**Calculated band gap, density and formation energy of crystals that contain chlorine**

For 16 crystals that contain chlorine I computed band gap, density and formation energy at the LDA level in CP2K. The table gives the values.

```
crystal               band gap (eV)  density (g/cm³)  formation energy (eV/atom)
GaCuAsCl (R3m)                0.000            5.873                     -0.1806
Sb2PCl (P3m1)                 0.000            5.233                     -0.1416
Cd2AsCl (P3m1)                0.000            5.002                     -0.3688
ZnSeCl (P2_1/m)               0.000            4.702                     -0.7845
Mg2MoN2Cl (P-6m2)             0.000            4.455                     -0.8380
CdCl2 (R-3m)                  3.092            4.329                     -1.2548
Cs2Ge2Br3Cl3 (P-4m2)          0.247            4.287                     -1.4931
CuCl2 (fluorite)              0.000            4.172                     -0.3034
VInN2Cl2 (Cm)                 1.262            4.123                     -0.8257
Cs2CdSnCl6 (P4/mmm)           0.000            3.976                     -1.6452
Cs2SnCl6 (Fm-3m)              2.223            3.938                     -1.7612
CsRbAgSbCl6 (F-43m)           0.865            3.899                     -1.4609
Cs2GeSnCl6 (P4/mmm)           0.000            3.775                     -1.5738
Rb2SnCl6 (Fm-3m)              2.022            3.561                     -1.7134
Rb2ScTlCl6 (Fm-3m)            2.953            3.449                     -2.0470
Mg4SbNCl2 (I-4m2)             0.405            3.291                     -0.9271
```

I find the highest density for GaCuAsCl (5.873 g/cm³) and the lowest for Mg4SbNCl2 (3.291 g/cm³). On the whole, a higher density goes with a higher formation energy in this table. This does not hold for Cs2CdSnCl6 and Mg4SbNCl2. Although Cs2CdSnCl6 has the higher density (3.976 g/cm³ against 3.291 g/cm³), its formation energy of -1.6452 eV/atom is lower than that of Mg4SbNCl2, -0.9271 eV/atom. The 3 crystals that contain rubidium have a mean density of 3.636 g/cm³. The others have a mean of 4.397 g/cm³.